# Point defects in crystals that contain ruthenium: defect formation energy and density of states near the Fermi level

Here we give the defect formation energy and density of states near the Fermi level of 10 point defects in crystals that contain ruthenium. The values come from PBEsol calculations in Quantum ESPRESSO.

| crystal | crystal structure | defect | defect formation energy (eV) | DOS within 0.4 eV of the Fermi level (states/eV per atom) |
|---|---|---|---|---|
| Sr2ZrRuO6 | I4/m | O vacancy (6-fold site), cell of 29 atoms | 4.938 | 0.349 |
| BaSrRu2O6 | Amm2 | O vacancy (site 3 of 4), cell of 29 atoms | 3.567 | 0.599 |
| ZnRu2Ge | P4/mmm | Zn vacancy, cell of 31 atoms | 2.591 | 0.972 |
| RuWO4 | Cmmm | Ru-on-W antisite, cell of 24 atoms | 2.566 | 0.483 |
| YRu3B2 | P6/mmm | B vacancy, cell of 35 atoms | 2.426 | 0.737 |
| Al2RhRu | P4/mmm | Ru vacancy, cell of 31 atoms | 1.812 | 0.383 |
| RhRu | R-3m | O interstitial, cell of 33 atoms | 1.496 | 1.083 |
| Al4CuRu | P4/mmm | Ru-on-Al antisite, cell of 24 atoms | 0.827 | 0.405 |
| CoRuSi2Sb2 | R3m | Ru-on-Sb antisite (next to 1 Co, 3 Ru and 6 Si), cell of 24 atoms | 0.356 | 0.469 |
| Y2NiRu3 | R-3m | H interstitial, cell of 25 atoms | 0.011 | 0.851 |

The density of states near the Fermi level ranges from 0.349 states/eV per atom for the O vacancy in Sr2ZrRuO6 to 1.083 states/eV per atom for the O interstitial in RhRu. Knowing the density of states near the Fermi level of a crystal here does not tell us much about its defect formation energy. Each defect is neutral, and its energy is for exchange of atoms with the pure elements.